Crystals that contain bismuth compared by minimum direct gap and density

We calculate the minimum direct gap and density of 19 crystals that contain bismuth. We use PBEsol and run the calculations in Quantum ESPRESSO. The table below shows the results.

| crystal | structure | minimum direct gap (eV) | density (g/cm³) |
|---|---|---|---|
| Bi2O3 | P-3m1 | 1.53 | 10.186 |
| Bi2O3 | P31c | 1.45 | 10.096 |
| Bi2O3 | R-3c | 2.46 | 9.715 |
| KHf2BiO6 | Fm-3m | 1.00 | 8.551 |
| Ti3Bi4O12 | I4/mmm | 2.41 | 8.270 |
| Ba2TaBiO6 | C2/m | 2.49 | 8.128 |
| GaInBi2O6 | P-6m2 | 1.89 | 8.085 |
| Ga2InBiO6 | R3 | 2.55 | 8.056 |
| MgTiBi2O6 | R-3 | 2.43 | 7.976 |
| NbBiO4 | Cmmm | 1.39 | 7.218 |
| LaYScBiO6 | Pm | 1.99 | 6.351 |
| NaBiTeSe | R3m | 1.33 | 6.243 |
| AlBBiAs | R3m | 0.27 | 6.126 |
| BaMg2Bi2 | P-3m1 | 0.51 | 5.988 |
| RbBiS2 | R-3m | 1.68 | 5.309 |
| Al2GaBiAs2 | I-4m2 | 0.21 | 5.223 |
| Li3Bi | Fm-3m | 1.07 | 5.181 |
| Cs2AgBiBr6 | Fm-3m | 2.22 | 5.038 |
| Rb2KBiF6 | Fm-3m | 4.78 | 4.149 |

We find no clear link between the density and the minimum direct gap in these crystals.